Ionisation energy, electron affinity and minimum direct gap of films with (11-20) faces

The table lists the ionisation energy, electron affinity and minimum direct gap of 13 films with (11-20) faces, as calculated with PW91 in SIESTA 5.4.2. The geometries used here had been relaxed with PBE.

```
crystal,crystal structure,film,ionisation energy (eV),electron affinity (eV),minimum direct gap (eV)
Al2PN(11-20),P3m1,15.7 Å,4.79,4.269,0.526
AlInSbAs(11-20),R3m,8.7 Å,4.81,3.835,1.095
Al3GaInAs5(11-20),R3m,6.2 Å,5.18,4.750,0.513
AlInCdO4(11-20),R3m,8.4 Å,5.82,4.703,1.155
AlGaAsN(11-20),P3m1,3.6 Å,5.38,3.059,2.320
Si5Ge(11-20),P3m1,"5.9 Å, H-capped",4.89,3.349,1.539
ZnBeO2(11-20),P3m1,4.5 Å,6.14,3.355,2.813
InBPN(11-20),P3m1,10.1 Å,4.58,4.221,0.355
MgZn2SeS2(11-20),P3m1,4.0 Å,6.07,2.936,3.135
NaHClF(11-20),R3m,6.1 Å,6.65,1.681,4.968
LiO(11-20),P6_3/mmc,6.3 Å,4.39,2.219,2.239
BaCuP(11-20),P6_3/mmc,4.2 Å,2.44,1.435,1.137
ZnSiN2(11-20),R3m,9.3 Å,5.30,4.081,1.218
```

- The electron affinity ranges from 1.435 eV for BaCuP(11-20) to 4.750 eV for Al3GaInAs5(11-20).
- Crystals with a larger minimum direct gap tend to have a smaller electron affinity.
- Against this trend, the electron affinity of ZnBeO2(11-20) (3.355 eV) is larger than that of BaCuP(11-20) (1.435 eV), even though the minimum direct gap of ZnBeO2(11-20) (2.813 eV) is larger than that of BaCuP(11-20) (1.137 eV).
- A close match in the minimum direct gap is found between AlInCdO4(11-20) and BaCuP(11-20) (1.155 eV and 1.137 eV). Their electron affinities, 4.703 eV and 1.435 eV, are clearly apart.
- A mean electron affinity of 4.377 eV is found for the 4 crystals that contain indium, compared with 2.932 eV for the remainder.